## Effective hole mass and band gap in crystals that contain boron

Here we look at 8 crystals that contain boron. The table shows their effective hole mass and band gap. We calculated these values with PBEsol, using VASP.

\begin{tabular}{lrrr}
\hline
crystal & structure & hole mass (mₑ) & band gap (eV) \\
\hline
GaSnBO4 & Pnma & 1.8 & 2.908 \\
Al2GaBN4 & I-4 & 0.6 & 2.990 \\
BP & wurtzite & 0.4 & 0.820 \\
GaInBN3 & Imm2 & 0.4 & 1.050 \\
Al3BP4 & Amm2 & 0.3 & 0.791 \\
Al6GaBP8 & F-43m & 0.3 & 1.024 \\
B4SbP3 & P-43m & 0.3 & 0.801 \\
GaIn2BAs4 & I-4 & 0.1 & 0.439 \\
\hline
\end{tabular}

A pattern appears when we sort by band gap. As the band gap becomes larger, the effective hole mass mostly becomes larger. Some crystals may break the pattern. Be careful with this trend. For Al2GaBN4, the band gap is 2.990 eV and the effective hole mass is 0.6 mₑ. For GaSnBO4, the band gap is 2.908 eV and the effective hole mass is 1.8 mₑ. Here the larger band gap comes with an effective hole mass that is smaller. Which crystal has the largest band gap? The answer is Al2GaBN4, with 2.990 eV. The smallest band gap is found for GaIn2BAs4, with 0.439 eV. The table contains 4 crystals that contain phosphorus. For these, the mean band gap comes to 0.859 eV. For all others it comes to 1.847 eV.